**Computed volume per atom and net spin moment per atom for a set of crystals that contain sulfur**

The table lists the volume per atom and net spin moment per atom of 10 crystals that contain sulfur, calculated with PBE+D3(BJ) in the unnamed plane-wave code. The mean atomic mass column follows directly from each formula.

```json
[
  {"crystal": "VS2 (Pa-3)", "volume per atom (Å³)": 16.246, "mean atomic mass (u)": 38.35, "net moment per atom (μB)": 0.999},
  {"crystal": "VMoS4 (P-6m2)", "volume per atom (Å³)": 16.870, "mean atomic mass (u)": 45.86, "net moment per atom (μB)": 0.126},
  {"crystal": "VWSeS3 (P3m1)", "volume per atom (Å³)": 17.634, "mean atomic mass (u)": 68.32, "net moment per atom (μB)": 0.136},
  {"crystal": "TaReW2S8 (P-6m2)", "volume per atom (Å³)": 17.719, "mean atomic mass (u)": 82.61, "net moment per atom (μB)": 0.043},
  {"crystal": "NiPS3 (C2/m)", "volume per atom (Å³)": 17.753, "mean atomic mass (u)": 37.17, "net moment per atom (μB)": 0.386},
  {"crystal": "ReW3Se2S6 (P3m1)", "volume per atom (Å³)": 17.966, "mean atomic mass (u)": 90.67, "net moment per atom (μB)": 0.039},
  {"crystal": "TaReSeS3 (P3m1)", "volume per atom (Å³)": 18.227, "mean atomic mass (u)": 90.39, "net moment per atom (μB)": 0.037},
  {"crystal": "Hf2V2SeS7 (P3m1)", "volume per atom (Å³)": 19.342, "mean atomic mass (u)": 63.52, "net moment per atom (μB)": 0.172},
  {"crystal": "ZrHf2VS8 (P-3m1)", "volume per atom (Å³)": 20.397, "mean atomic mass (u)": 62.97, "net moment per atom (μB)": 0.085},
  {"crystal": "TiTeS (P-6m2)", "volume per atom (Å³)": 21.420, "mean atomic mass (u)": 69.18, "net moment per atom (μB)": 0.039}
]
```

The largest net spin moment per atom in the table belongs to VS2 (0.999 μB), the smallest to TaReSeS3 (0.037 μB). Mean atomic mass and net spin moment per atom tend to move in opposite directions in this table.

An exception: VWSeS3, with mean atomic mass 68.32 u, has a net spin moment per atom of 0.136 μB, while ZrHf2VS8, with mean atomic mass 62.97 u, has 0.085 μB. So VWSeS3 has the higher mean atomic mass, but its net spin moment per atom is larger. Hf2V2SeS7 and VMoS4 also break the trend. Hf2V2SeS7 has the higher mean atomic mass, 63.52 u against 45.86 u, yet its net spin moment per atom is larger than that of VMoS4, 0.172 μB against 0.126 μB.